### Crystals of space group R3 that contain oxygen: band gap and effective hole mass

This table contains 12 crystals of space group R3 that contain oxygen and their band gap and effective hole mass, each calculated with PBEsol in VASP.

```
crystal         band gap (eV)  hole mass (mₑ)
BaHfFe2O6                 0.8             2.3
Ga2InBiO6                 1.6             1.8
LuGa4In3O12               1.9             2.9
Sc2SnPbO6                 2.3             2.4
Sc3In3WO12                2.9             1.8
LiZr2BiO6                 3.1             2.9
Na2Li2TaNb3O12            3.1             2.6
Sc3Al3WO12                3.4             5.9
Al4Ga3InO12               3.4             2.2
ZrZn2SiO6                 3.5             3.0
Li2TaPO6                  3.7             2.3
LaAl2GaO6                 3.9             2.1
```

Sorting by the band gap does not bring the effective hole mass into any recognizable order. At 3.9 eV, the band gap of LaAl2GaO6 is the largest in the set. That of BaHfFe2O6, 0.8 eV, is the smallest. The mean band gap is 3.6 eV among the 3 crystals that contain aluminium and 2.5 eV among the others.